# Calculated electron affinity and band gap of films that contain selenium

The table lists electron affinity and band gap for 10 films that contain selenium. All values were calculated with HSE06@PBE in GPAW. Before these calculations, all crystal structures had been relaxed with LDA.

| crystal | crystal structure | film | electron affinity (eV) | band gap (eV) |
|---|---|---|---|---|
| GaTlSe2(100) | I4/mcm | 15.6 Å | 4.82 | 1.0 |
| K2Se3(110) | Cmc2_1 | 12.0 Å | 3.06 | 1.7 |
| Ag2Se(100) | Cmcm | 6.8 Å | 3.89 | 1.8 |
| LiBSe2(11-20) | P3m1 | 5.3 Å | 3.62 | 2.1 |
| Zn2CdSe3(11-20) | P3m1 | 8.1 Å | 3.59 | 2.7 |
| YAgSe2(11-20) | P3m1 | 8.3 Å | 3.02 | 2.7 |
| Cd2SeS(100) | Pmn2_1 | 6.2 Å | 3.69 | 2.8 |
| Zn3SeS2(100) | Imm2 | 7.6 Å | 3.08 | 3.6 |
| Zn2TeSe(11-20) | P3m1 | 4.1 Å | 2.66 | 3.7 |
| MgZnSe2(11-20) | R3m | 4.0 Å | 2.99 | 3.7 |

The mean band gap is 3.4 eV for the 4 crystals that contain zinc and 2.0 eV for the rest. In general, the larger the band gap, the smaller the electron affinity. Not every pair fits. For Cd2SeS(100) the band gap is 2.8 eV, for K2Se3(110) it is 1.7 eV, so Cd2SeS(100) has the larger band gap. Its electron affinity, 3.69 eV, is still larger than that of K2Se3(110), 3.06 eV.